We calculated density and volume per atom for 10 crystals of space group P-3m1 that contain chlorine with PET-MAD-S 1.6 in UPET 0.3.1, and the results are collected in the table below. Mean atomic mass is listed for reference only. It comes from the formula, not from the calculations.

| crystal | density (g/cm³) | mean atomic mass (u) | volume per atom (Å³) |
|---|---|---|---|
| Li5AgCl6 | 2.8 | 29.6 | 17.621 |
| Li2AuCl3 | 4.8 | 52.9 | 18.342 |
| Li2BrCl | 2.9 | 32.3 | 18.603 |
| NaAgCl2 | 3.9 | 50.4 | 21.755 |
| Al2GaCl9 | 2.4 | 36.9 | 25.573 |
| K2AgCl3 | 3.0 | 48.7 | 27.178 |
| In2AuCl3 | 5.3 | 88.8 | 27.892 |
| Na3I2Cl | 3.4 | 59.7 | 29.165 |
| KTlCl2 | 4.0 | 78.6 | 32.279 |
| CsTlCl2 | 4.5 | 102.0 | 37.599 |

Sorting by mean atomic mass mostly sorts by volume per atom as well: crystals with a higher mean atomic mass generally show a larger volume per atom. Compare Li2AuCl3 with Al2GaCl9: Li2AuCl3 has the higher mean atomic mass, 52.9 u against 36.9 u, and still its volume per atom is smaller, 18.342 Å³ against 25.573 Å³. Taking the 3 crystals that contain lithium as one group, their mean volume per atom is 18.189 Å³, while the rest of the table averages 28.777 Å³.